Mean nearest-neighbour distance and density of crystals that contain hafnium

The following table contains calculated values: the mean nearest-neighbour distance and density of 13 crystals that contain hafnium, obtained with PBEsol in the unnamed code.

| crystal | mean nearest-neighbour distance (Å) | density (g/cm³) |
|---|---|---|
| HfTaC2 (P-3m1) | 2.2854 | 13.06 |
| HfSiSe4 (I4_1/amd) | 2.3488 | 6.01 |
| Hf5MnAs4 (C2/m) | 2.6531 | 11.47 |
| ZrHfV4 (Cm) | 2.6760 | 8.30 |
| HfTaNb2C4 (I-4m2) | 2.2315 | 10.94 |
| Hf2WCN2 (P3m1) | 2.2161 | 14.31 |
| HfTi3Nb2N6 (P3m1) | 2.1479 | 8.14 |
| La2MgHfO6 (R3) | 2.1190 | 7.40 |
| HfS (NiAs type) | 2.5857 | 10.61 |
| Ca3Zr2HfN6 (C2/m) | 2.2890 | 6.06 |
| HfTiSe4 (P2_1) | 2.5651 | 7.09 |
| HfB (Cmcm) | 2.1961 | 12.40 |
| HfTiC2 (R-3m) | 2.2109 | 9.38 |

In this table, the mean nearest-neighbour distance and the density show no clear relation.